### Values of minimum direct gap and ionisation energy for films with (10-10) faces

This table contains calculated minimum direct gap and ionisation energy for 18 films with (10-10) faces. Method: PBE. Code: GPAW.

| crystal | crystal structure | film | minimum direct gap (eV) | ionisation energy (eV) |
|---|---|---|---|---|
| Sc2AlN3(10-10) | P-3m1 | 10.8 Å | 1.026 | 4.0 |
| InP(10-10) | wurtzite | 14.6 Å | 0.850 | 5.2 |
| ZnTe(10-10) | wurtzite | 15.1 Å | 1.461 | 5.2 |
| MgZnO2(10-10) | R-3m | 4.4 Å | 0.919 | 4.2 |
| Zn3TeSe2(10-10) | – | 10 Å, Te at the surface | 1.095 | 4.9 |
| LiZnSb(10-10) | P6_3mc | 15.5 Å | 0.653 | 4.2 |
| SiSn(10-10) | wurtzite | 11.1 Å, H-capped | 0.851 | 4.5 |
| MgCdSe2(10-10) | P6_3mc | 3.7 Å | 2.200 | 5.8 |
| BP(10-10) | wurtzite | 16.6 Å | 1.391 | 4.9 |
| Zn3Cd3TeSe3S2(10-10) | P31m | 12.6 Å | 1.518 | 5.7 |
| LiI(10-10) | wurtzite | 4.0 Å | 4.769 | 6.6 |
| CdS(10-10) | wurtzite | 3.6 Å | 1.957 | 5.8 |
| Cd6TeSe2S3(10-10) | P31m | 6.5 Å | 1.765 | 5.8 |
| HgTe(10-10) | P3_221 | 6.9 Å | 0.766 | 4.8 |
| CaLiAs(10-10) | P-62m | 12.4 Å | 0.825 | 3.0 |
| InAs(10-10) | wurtzite | 15.1 Å | 0.349 | 4.9 |
| MgTe(10-10) | – | 12 Å, Te at the surface | 2.437 | 5.8 |
| CdTe(10-10) | P3_221 | 5.3 Å | 1.035 | 5.2 |

The minimum direct gap ranges from 0.349 eV for InAs(10-10) to 4.769 eV for LiI(10-10). Crystals with a higher ionisation energy tend to have a larger minimum direct gap. The trend does not hold for InAs(10-10) relative to Sc2AlN3(10-10): ionisation energy 4.9 eV against 4.0 eV, minimum direct gap 0.349 eV against 1.026 eV. The crystal with the higher ionisation energy thus has the smaller minimum direct gap. InP(10-10) and Zn3TeSe2(10-10) also depart from the tendency. InP(10-10) has the higher ionisation energy (5.2 eV against 4.9 eV), but its minimum direct gap, 0.850 eV, is smaller than that of Zn3TeSe2(10-10), 1.095 eV.